### Minimum direct gaps of crystals that contain oxygen from calculation

We calculated the minimum direct gaps of 17 crystals that contain oxygen using PBE0@PBE as implemented in GPAW, and the results are collected in the following table. All calculations were carried out on structures that had been relaxed beforehand using PBE. The mean atomic mass requires no calculation, as it is fixed by the chemical formula.

```
crystal     structure  mean atomic mass (u)  minimum direct gap (eV)
Zr3HfO8          Pmm2                  48.3                    6.955
Sr2ZrSnO6        I4/m                  48.1                    6.475
Sr2ZrHfO6        I4/m                  54.1                    6.442
ZrHfO4           R-3m                  55.6                    6.298
LiYZr2O6         Amm2                  37.4                    6.189
NbAsO5         P4/nmm                  35.4                    6.001
Sr3LiNbO6        R-3c                  41.7                    5.964
Sr2HfO4          Pbam                  59.7                    5.836
Ba2Hf3PbO9     P4/mmm                  77.4                    5.553
HfSnO4           R-3m                  60.2                    4.985
MgZnO2         P4/mmm                  30.4                    4.917
HfSnO4       I4_1/amd                  60.2                    4.838
NaIO4          I4_1/a                  35.6                    4.702
Si2GeSnO8        Pmmm                  31.3                    4.405
Mg3CdO4            Cm                  31.2                    3.967
CdSnO3            R-3                  55.8                    3.236
HfGeO4          P-4m2                  52.5                    3.134
```

The minimum direct gap does not follow the mean atomic mass in any evident way across this set. For the 5 crystals that contain zirconium, the mean minimum direct gap amounts to 6.472 eV, whereas the other crystals have a mean of 4.795 eV.